This table covers 7 crystals of space group C2. Its columns give the band gaps, computed with PBE using GPAW. The geometries were fixed in advance. They had been relaxed with rev-vdW-DF2. One column is different. The mean atomic mass comes from the formula, not from the calculations. One caveat: these calculations say nothing about whether each crystal can be made. Some are only known on paper.

| crystal | band gap (eV) | mean atomic mass (u) |
|---|---|---|
| NiRhAs2Se6 | 0.0 | 78.5 |
| MnNiP2S6 | 0.3 | 36.8 |
| SiGe3P4Br4 | 0.4 | 57.5 |
| MnGeP2Se6 | 0.5 | 66.3 |
| PtSnP2Se6 | 0.6 | 85.0 |
| Si3GeP4Br4 | 0.7 | 50.0 |
| SiGeP2Br2 | 0.7 | 53.7 |

Now compare the band gap with the mean atomic mass. In this table there is no clear relation between them. 4 of the crystals contain germanium. Their average band gap comes to 0.6 eV. The other crystals average 0.3 eV.